**Calculated values of maximum shift of a host atom and outward shift of the neighbours for point defects in crystals that contain nitrogen**

The following table gives the maximum shift of a host atom and outward shift of the neighbours for 9 point defects in crystals that contain nitrogen. These values come from PET-OMat-S calculations carried out in UPET 0.3.1.

```
crystal       crystal structure                                             defect  max. shift of a host atom (Å)  mean outward shift of neighbours (Å)
ScCu2N2Cl                 P-6m2                 Cl-on-N antisite, cell of 24 atoms                           0.46                                   0.3
YSc3InN5                     Cm         Sc vacancy (site 2 of 3), cell of 29 atoms                           0.25                                   0.2
Zr3CN                       R3c                       Zr vacancy, cell of 29 atoms                           0.26                                   0.2
Si2GeN4                      P1         Si vacancy (site 8 of 8), cell of 27 atoms                           0.25                                   0.1
TaWN2                      Pmm2                        W vacancy, cell of 31 atoms                           0.10                                   0.1
Si5GeN8                      Pm  Ge-on-Si antisite (site 3 of 5), cell of 28 atoms                           0.08                                   0.1
Hf2Ti2NbN5                 Imm2         Hf vacancy (site 1 of 2), cell of 49 atoms                           0.14                                   0.0
Hf3TiN4                   Pm-3m                Ti-on-Hf antisite, cell of 32 atoms                           0.07                                   0.0
YAl6GaIn4N12                 P1  Ga-on-In antisite (site 1 of 4), cell of 24 atoms                           0.16                                  -0.1
```

Of the crystals in the table, the Cl-on-N antisite in ScCu2N2Cl has the largest maximum shift of a host atom (0.46 Å) and the Ti-on-Hf antisite in Hf3TiN4 the smallest maximum shift of a host atom (0.07 Å). A larger outward shift of the neighbours is, in most cases, accompanied by a larger maximum shift of a host atom. The trend does not hold for the Ge-on-Si antisite in Si5GeN8 and the Ga-on-In antisite in YAl6GaIn4N12. Although the outward shift of the neighbours of the Ge-on-Si antisite in Si5GeN8 is larger (0.1 Å compared with -0.1 Å), its maximum shift of a host atom is smaller, at 0.08 Å against 0.16 Å.